**Formation energy, minimum optical phonon frequency, maximum zone-centre phonon frequency without LO shift and volume per atom across a set of crystals of space group I4/mmm**

This update covers 11 crystals of space group I4/mmm, with the formation energy, minimum optical phonon frequency, maximum zone-centre phonon frequency without LO shift and volume per atom of each calculated with PBE in GPAW 26.7.0.

| crystal | formation energy (eV/atom) | min. optical phonon at Γ (cm⁻¹) | max. phonon at Γ, no LO shift (cm⁻¹) | volume per atom (Å³) |
|---|---|---|---|---|
| NiCu3 | 0.0188 | 175.6 | 255.6 | 11.67 |
| ZnCu2 | -0.0574 | 175.8 | 186.9 | 12.75 |
| NbSi2 | -0.4579 | 256.0 | 328.6 | 14.83 |
| TiTaAl2 | -0.3302 | 128.8 | 314.5 | 16.44 |
| Nb2Mo | -0.1005 | 183.1 | 217.8 | 17.17 |
| ScAg2 | -0.3223 | 119.4 | 203.8 | 18.98 |
| LuAg2 | -0.3272 | 108.4 | 132.4 | 20.69 |
| YAg2 | -0.3506 | 99.1 | 164.0 | 21.65 |
| BaRu2Bi2 | -0.0852 | 59.2 | 195.0 | 26.62 |
| Cs2InCuBr6 | -1.2209 | -45.1 | 247.6 | 34.93 |
| CsRb3Br2F2 | -2.1243 | -83.0 | 128.1 | 36.83 |

Where the minimum optical phonon frequency is higher, the volume per atom is usually smaller. Compare NbSi2 with NiCu3. The minimum optical phonon frequency is higher for NbSi2 (256.0 cm⁻¹ against 175.6 cm⁻¹), but the volume per atom of NbSi2 is larger (14.83 Å³ against 11.67 Å³). At the top end of the volume per atom column is CsRb3Br2F2 (36.83 Å³), and at the bottom end is NiCu3 (11.67 Å³).

The phonon frequencies below follow the usual convention, with imaginary frequencies listed as negative numbers. A structure with any of these is not stable in this form.